**Crystals that contain bismuth: minimum direct gaps**

Below are minimum direct gaps for 18 crystals that contain bismuth. The values were computed with r2SCAN+D3(BJ), using GPAW 26.7.0. Unlike the other values, the mean atomic mass is not computed. It is derived from the formula.

```
crystal      structure  mean atomic mass (u)  minimum direct gap (eV)
Bi2S3             Pnnm                   103                    0.849
Bi6Te7Se2         C2/m                   154                    0.735
InBi2SbTe6          Pm                   142                    0.699
Bi2S3             Pnma                   103                    1.665
Bi3SbTe6            Cm                   151                    0.562
Y2Bi2Te3Se3         Cm                   122                    1.250
Ge3Bi2O9        P6_3/m                    56                    3.639
Bi5Sb3Se12          Pm                   118                    1.182
Bi2Sb2Te5S        C2/m                   133                    0.312
Bi2Sb2Te5Se        R3m                   138                    0.465
Bi2SeO5           Aem2                    72                    3.296
InBi2SbTe6          Cm                   142                    0.745
BiSCl             Pnma                    92                    2.238
Bi2IClO2        Pmn2_1                   102                    2.440
Bi5AsTe5Se4       P3m1                   138                    0.251
BiSbS2I2        Pmn2_1                   108                    1.991
In4Bi2Te8Se         Cm                   132                    0.449
BiSb3Te3Se3         Cm                   119                    0.249
```

The table shows a tendency toward a lower mean atomic mass in crystals with a larger minimum direct gap. One exception: Bi6Te7Se2, with minimum direct gap 0.735 eV, has a mean atomic mass of 154 u, while BiSb3Te3Se3, with minimum direct gap 0.249 eV, has 119 u. So Bi6Te7Se2 has the larger minimum direct gap but its mean atomic mass is higher.

The same departure occurs for InBi2SbTe6 (Cm) relative to In4Bi2Te8Se: with minimum direct gap at 0.745 eV against 0.449 eV, the mean atomic mass of InBi2SbTe6 (Cm) is higher, at 142 u against 132 u. The mean minimum direct gap is 3.125 eV among the 3 crystals that contain oxygen and 0.909 eV among the others. Minimum direct gap: maximum 3.639 eV (Ge3Bi2O9), minimum 0.249 eV (BiSb3Te3Se3).